The table lists the density of states near the Fermi level and maximum zone-centre phonon frequency without LO shift of 16 crystals of three elements. All values were calculated with vdW-DF-cx in SIESTA.

\begin{tabular}{lrr}
\hline
crystal & DOS within 0.2 eV of the Fermi level (states/eV per atom) & max. phonon at Γ, no LO shift (cm⁻¹) \\
\hline
LiMgCd (half-Heusler) & 0.495 & 397.2 \\
HfWN2 (P-6m2) & 0.303 & 580.2 \\
CsNbSe3 (cubic perovskite) & 0.473 & 192.4 \\
InWO4 (Cmmm) & 0.215 & 781.8 \\
MgCuO2 (P-6m2) & 0.457 & 518.2 \\
ZnFeO2 (P-6m2) & 0.751 & 445.6 \\
InAuSe2 (R3m) & 0.258 & 162.0 \\
NbPI (P-6m2) & 0.663 & 289.2 \\
Ga2Te2Se (R-3m) & 0.388 & 179.4 \\
HfTaC2 (R-3m) & 0.278 & 713.3 \\
LuInCu2 (Heusler) & 0.331 & 177.6 \\
Ta2VC3 (P-6) & 0.487 & 816.5 \\
Ni2PI (P-6m2) & 0.815 & 309.1 \\
Na2MgHg (P6\_3/mmc) & 0.471 & 239.7 \\
HgPbTe2 (R-3m) & 0.303 & 112.5 \\
LaAuO3 (cubic perovskite) & 0.152 & 694.4 \\
\hline
\end{tabular}

The highest density of states near the Fermi level in the table belongs to Ni2PI, at 0.815 states/eV per atom. The lowest belongs to LaAuO3, at 0.152 states/eV per atom. For these crystals, knowing the maximum zone-centre phonon frequency without LO shift does not help to guess the density of states near the Fermi level.